Table of formation energy, band gap and effective hole mass, calculated with PBE in SIESTA, covering 16 crystals that contain magnesium. The mean atomic mass is not a calculated result but follows from the formula. As a rule, PBE underestimates band gaps relative to measurement.

| crystal | structure | mean atomic mass (u) | formation energy (eV/atom) | band gap (eV) | hole mass (mₑ) |
|---|---|---|---|---|---|
| Mg4Hf2SiSnN8 | P1 | 44.57 | -1.1465 | 2.25 | 2.165 |
| Mg2SiSnN4 | P2_1 | 31.43 | -0.8254 | 2.24 | 1.758 |
| Mg4Zn3O7 | R-3m | 28.95 | -2.2014 | 1.96 | 1.291 |
| Ca2Li2Mg2O5 | P-3m1 | 20.24 | -2.5622 | 4.01 | 0.985 |
| MgZn3O4 | Amm2 | 35.56 | -1.7360 | 1.43 | 0.702 |
| Mg4CdS5 | R3m | 36.99 | -1.2941 | 2.37 | 0.642 |
| Mg5Zn3TeSeS6 | Cm | 44.79 | -1.0980 | 1.39 | 0.501 |
| MgZn2CdO4 | P-42m | 41.43 | -1.6187 | 0.90 | 0.487 |
| Mg5TeSeS3 | R3m | 42.43 | -1.2611 | 1.24 | 0.471 |
| SrMgS2 | R-3m | 44.01 | -1.8587 | 2.70 | 0.469 |
| Mg3Zn3Hg2Se4S4 | P1 | 69.65 | -0.8321 | 1.22 | 0.331 |
| Mg2Zn2Te3Se | Fmm2 | 80.14 | -0.6854 | 1.53 | 0.325 |
| MgZn2HgSe2S2 | P1 | 72.21 | -0.7420 | 1.10 | 0.301 |
| Mg3HgTe4 | R3m | 97.99 | -0.7072 | 0.90 | 0.239 |
| MgHgTe2 | P3m1 | 120.02 | -0.5473 | 0.52 | 0.153 |
| Mg2Hg3Te4Se | Imm2 | 123.98 | -0.5094 | 0.49 | 0.130 |

On the whole, crystals with a larger effective hole mass have a lower mean atomic mass, though not without exception. The trend fails for Mg4Hf2SiSnN8 and MgZn3O4. Although the effective hole mass of Mg4Hf2SiSnN8 is larger (2.165 mₑ, against 0.702 mₑ), its mean atomic mass is higher, at 44.57 u against 35.56 u. Mean effective hole mass: 0.231 mₑ for the 5 crystals that contain mercury, 0.891 mₑ for the rest.